# Sheets that contain arsenic: calculated energy above the bulk, mean nearest-neighbour distance and layer spacing

Consider the 8 sheets that contain arsenic in the table below, whose energy above the bulk, mean nearest-neighbour distance and layer spacing have been obtained from PET-MAD-S 1.6+D3(BJ) calculations run in UPET.

| crystal | form | energy above the bulk (J/m²) | mean nearest-neighbour distance (Å) | layer spacing (Å) |
|---|---|---|---|---|
| TiAsCl | 3 layers | 0.52 | 2.4929 | 5.9239 |
| WAsBr | 2 layers | 0.50 | 2.5616 | 6.6721 |
| MoAsBr | 4 layers | 0.57 | 2.5559 | 6.5908 |
| As4P3Br3 | 2 layers | 0.27 | 2.4798 | 5.9936 |
| Ti2AsPCl2 | 2 layers | 0.48 | 2.4419 | 5.9285 |
| Bi2SbAsTe5Se | 2 layers | 0.36 | 2.9366 | 10.2783 |
| As5P | 2 layers | 0.51 | 2.3999 | 5.5451 |
| As2S3 | 2 layers | 0.30 | 2.2632 | 4.9590 |

The layer spacing is largest for Bi2SbAsTe5Se, at 10.2783 Å, and smallest for As2S3, at 4.9590 Å. Broadly speaking, the crystals with a larger mean nearest-neighbour distance are also those with a larger layer spacing, though the link is a tendency rather than a rule. A case that runs against it is TiAsCl, whose mean nearest-neighbour distance of 2.4929 Å exceeds the 2.4798 Å of As4P3Br3, while its layer spacing of 5.9239 Å is smaller than the value for As4P3Br3, 5.9936 Å.